For 13 crystals of space group Fm-3m, we calculated the density and mean nearest-neighbour distance with LAK, using VASP. The results are collected in the table below. The mean atomic mass is listed for reference and follows from the formula, not from any calculation.

```
crystal,density (g/cm³),mean atomic mass (u),mean nearest-neighbour distance (Å)
Cs2NaSbCl6,3.35,62,2.8941
Si3Sn,4.79,51,2.8384
Cs2ScAgCl6,3.58,63,2.7753
AlCu3,7.17,54,2.5393
TiNbCl6,2.56,44,2.4151
La2ScBiO6,6.58,63,2.2633
Sr2HfPbO6,7.39,66,2.2436
Ba2YTaO6,6.85,64,2.2354
BaSrTi2O6,5.42,42,2.1637
MgPb2TeO6,8.44,66,2.1303
Rb2NiF6,3.93,38,2.0592
Cs2SiF6,3.96,45,2.0274
ScB12,2.84,13,1.7751
```

MgPb2TeO6 has the highest density in the table, 8.44 g/cm³, and TiNbCl6 the lowest, 2.56 g/cm³. The mean atomic mass and the density broadly follow each other in this table: where one is higher, the other is mostly higher. Against the tendency, the density of Cs2NaSbCl6 is lower than that of BaSrTi2O6 (3.35 g/cm³ against 5.42 g/cm³), even though Cs2NaSbCl6 has the higher mean atomic mass (62 u against 42 u). Comparing Cs2NaSbCl6 with BaSrTi2O6, the heavier atoms belong to Cs2NaSbCl6, but so does the larger volume per atom (30.901 Å³ against 12.764 Å³). Density is mean atomic mass over volume per atom, and here the volume wins, so Cs2NaSbCl6 is the less dense of the two. Compare Cs2NaSbCl6 (mean atomic mass 62 u, density 3.35 g/cm³) with La2ScBiO6 (mean atomic mass 63 u, density 6.58 g/cm³): close in the first, clearly apart in the second. If we take only the 5 crystals that contain oxygen, the mean density is 6.94 g/cm³, compared with 4.02 g/cm³ for the remaining ones.